### A table of crystals that contain oxygen with their minimum direct gaps

For 9 crystals that contain oxygen, the minimum direct gaps were calculated with PBEsol0, using the unnamed code, and are collected in the table that follows. Before these calculations, the structures were relaxed with a different method, PBEsol. The mean atomic mass in the table is not a result of the calculations. It follows directly from the chemical formula.

\begin{tabular}{lrr}
\hline
crystal & mean atomic mass (u) & minimum direct gap (eV) \\
\hline
LiTaO3 (R3c) & 47 & 6.079 \\
Mg3ZnO4 (R-3m) & 25 & 5.870 \\
Li2TaNbO6 (R3) & 38 & 5.764 \\
HfTiPb2O6 (Fm-3m) & 74 & 4.771 \\
TiO2 (P2\_1/c) & 27 & 4.584 \\
Hf2SnPb3O9 (P4/mmm) & 83 & 4.176 \\
HfTi2Pb3O9 (P4/mmm) & 69 & 3.626 \\
ZrTiPb2O6 (P4/mmm) & 65 & 3.541 \\
Mg2HfTiO6 (Fm-3m) & 37 & 3.308 \\
\hline
\end{tabular}

Of the crystals in the table, LiTaO3 has the largest minimum direct gap, at 6.079 eV, and Mg2HfTiO6 the smallest, at 3.308 eV. No consistent connection between the mean atomic mass and the minimum direct gap can be discerned in these data.

Whether each of these crystals can be made is not settled by calculations of this kind. Some of them exist only on paper.